Listed here are 16 crystals of three elements together with their effective electron mass, minimum direct gap and effective hole mass. The values were computed with revPBE in GPAW. Structural relaxation had been carried out earlier with PBEsol, not with the method of these calculations.

```
crystal,structure,electron mass (mₑ),minimum direct gap (eV),hole mass (mₑ)
Ga3As2P,Imm2,0.065,1.1,0.1
AlGa2As3,Imm2,0.066,1.1,0.1
Ga5As3P2,Cm,0.070,1.1,0.1
Zn2HgS3,I-4m2,0.133,1.1,0.3
Zn2CdS3,I-4m2,0.170,1.8,0.4
SiSn3O8,R-3,0.183,1.5,2.3
ZnSnO3,R32,0.195,1.4,1.7
MgZn2S3,I-4m2,0.213,2.7,0.5
SiSn3O8,Immm,0.227,1.6,1.4
Ga5BP6,Cm,0.313,1.6,0.3
LaAlO3,P3m1,0.393,2.8,1.2
SiSnC2,P3m1,0.407,2.4,0.5
TaNbN2,Imm2,0.469,0.7,0.2
ZrSiC2,P6_3mc,0.656,0.5,0.2
LaTaO4,P-4m2,0.851,2.6,4.8
Sc3BiO6,R3,1.316,3.1,8.2
```

In general, the effective hole mass is larger where the minimum direct gap is larger. MgZn2S3 and SiSn3O8 (R-3) do not follow the tendency. The minimum direct gap is 2.7 eV for MgZn2S3 and 1.5 eV for SiSn3O8 (R-3), so larger for MgZn2S3, while the effective hole mass of MgZn2S3 (0.5 mₑ) is smaller than that of SiSn3O8 (R-3) (2.3 mₑ). Another exception is found for Zn2CdS3 and ZnSnO3. Although Zn2CdS3 has the larger minimum direct gap (1.8 eV, against 1.4 eV for ZnSnO3), its effective hole mass of 0.4 mₑ is smaller than that of ZnSnO3, which is 1.7 mₑ. Among these crystals the minimum direct gap is largest for Sc3BiO6 (3.1 eV) and smallest for ZrSiC2 (0.5 eV).